Listed: energy above the bulk, mean nearest-neighbour distance, density of states near the Fermi level and layer spacing of 6 sheets that contain tellurium, computed with rev-vdW-DF2 in CP2K.

\begin{tabular}{lrrrrr}
\hline
crystal & form & energy above the bulk (J/m²) & mean nearest-neighbour distance (Å) & DOS within 0.2 eV of the Fermi level (states/eV per atom) & layer spacing (Å) \\
\hline
NbWTe2S2 & 2 layers & 0.50 & 2.5477 & 0.75 & 6.46 \\
SnTeS & 3 layers & 0.39 & 2.7901 & 0.40 & 6.19 \\
ReTeS & 4 layers & 0.55 & 2.5175 & 0.84 & 6.68 \\
HfTeS & 4 layers & 0.38 & 2.6648 & 0.13 & 6.32 \\
W2Te3S & 2 layers & 0.34 & 2.5812 & 0.20 & 7.20 \\
PtTe & 4 layers & 0.62 & 2.6555 & 0.52 & 6.86 \\
\hline
\end{tabular}

At 0.84 states/eV per atom, the density of states near the Fermi level of ReTeS is the highest in the table. The lowest is that of HfTeS, at 0.13 states/eV per atom. A higher density of states near the Fermi level mostly goes with a higher energy above the bulk here. Compare NbWTe2S2 (density of states near the Fermi level 0.75 states/eV per atom, energy above the bulk 0.50 J/m²) with PtTe (density of states near the Fermi level 0.52 states/eV per atom, energy above the bulk 0.62 J/m²). NbWTe2S2 has the higher density of states near the Fermi level, yet the lower energy above the bulk.